Minimum optical phonon frequency and Fermi velocity of crystals that contain tin

For 11 crystals that contain tin, the minimum optical phonon frequency and Fermi velocity were calculated with r2SCAN in VASP 6.6.1 and are given in the table.

```
crystal      structure  min. optical phonon at Γ (cm⁻¹)  mean Fermi velocity (×10⁵ m/s)
NiPt2Sn         P4/mmm                             74.7                           2.358
YPdSn     half-Heusler                            121.8                           3.198
ScInSn    half-Heusler                             95.6                           4.340
Fe3Sn       Cu3Au type                            150.1                           5.543
NiCuPdSn          Pmmm                            116.6                           6.261
InSnTe2         P4/mmm                             35.2                           6.329
GaSnPbH           P3m1                            −74.5                           6.346
Ni2CuSn        Heusler                            163.6                           6.504
CdSnS2          P4/mmm                             40.7                           6.915
CdSnTe2         P4/mmm                             23.2                           7.077
CuPd2Sn        Heusler                            123.8                           9.675
```

Sorting by Fermi velocity gives no recognisable order in minimum optical phonon frequency. A negative value in the phonon column marks an imaginary frequency. The structure in this form is therefore not stable.